**Mean nearest-neighbour distance and work function of sheets that contain tellurium**

For 8 sheets that contain tellurium we computed the mean nearest-neighbour distance and work function with WC in GPAW, and the results are collected in the table.

<table>
<tr><th>crystal</th><th>mean nearest-neighbour distance (Å)</th><th>work function (eV)</th></tr>
<tr><td>Ti2Te3S</td><td>2.5734</td><td>5.077</td></tr>
<tr><td>TiWTe2Se2</td><td>2.5798</td><td>4.960</td></tr>
<tr><td>VTe2</td><td>2.6688</td><td>4.628</td></tr>
<tr><td>WMoTe4</td><td>2.7247</td><td>4.464</td></tr>
<tr><td>TiWTe4</td><td>2.7268</td><td>5.009</td></tr>
<tr><td>HfSiTe</td><td>2.7475</td><td>4.667</td></tr>
<tr><td>ZrSiTe</td><td>2.7635</td><td>4.741</td></tr>
<tr><td>HfSnTe4</td><td>2.8763</td><td>5.194</td></tr>
</table>

Knowing the work function of a crystal in this table tells you little about its mean nearest-neighbour distance.